Beryllium-doped crystals: calculated distance to the site's neighbours and change in volume per atom

Here we present distance to the site's neighbours and change in volume per atom for 11 beryllium-doped crystals, all calculated with PET-OMat-S+D3(BJ) in UPET.

| crystal | crystal structure | defect | mean distance to neighbours (Å) | change in volume (%) |
|---|---|---|---|---|
| Ga3In2As5 | I-4m2 | Be-doped, cell of 30 atoms | 2.2838 | −2.2 |
| AlGa4As5 | I-4 | Be-doped, cell of 40 atoms | 2.2609 | −1.6 |
| Al4Ga2As3P3 | P3m1 | Be-doped, cell of 48 atoms | 2.2342 | −1.1 |
| GaAlAs2 | P3m1 | Be-doped, cell of 48 atoms | 2.2849 | −1.2 |
| Ga6As5P | P3m1 | Be-doped, cell of 36 atoms | 2.2566 | −1.7 |
| ScBO3 | R-3c | Be-doped, cell of 30 atoms | 1.5435 | 1.0 |
| Ga5BAs6 | P3m1 | Be-doped, cell of 48 atoms | 2.1912 | 0.5 |
| Al3As2P | P3m1 | Be-doped, cell of 36 atoms | 2.2520 | −1.5 |
| Si3N4 | P6_3/m | Be-doped, cell of 42 atoms | 1.7348 | 0.0 |
| GaAs | zinc blende | Be-doped, cell of 54 atoms | 2.2764 | −1.2 |
| Sb2Te3 | R-3m | Be-doped, cell of 35 atoms | 3.1012 | −1.6 |

Crystals with a larger distance to the site's neighbours tend to have a smaller change in volume per atom. Compare Be-doped GaAlAs2 and Be-doped Ga6As5P: the distance to the site's neighbours is larger for Be-doped GaAlAs2 (2.2849 Å against 2.2566 Å), while the change in volume per atom of Be-doped GaAlAs2 is larger (−1.2 % against −1.7 %). We see the same departure for Be-doped Sb2Te3 compared with Be-doped Ga3In2As5. The distance to the site's neighbours is larger for Be-doped Sb2Te3 (3.1012 Å against 2.2838 Å), yet the change in volume per atom is larger for Be-doped Sb2Te3 (−1.6 % against −2.2 %). The change in volume per atom is largest for Be-doped ScBO3 (1.0 %) and smallest for Be-doped Ga3In2As5 (−2.2 %).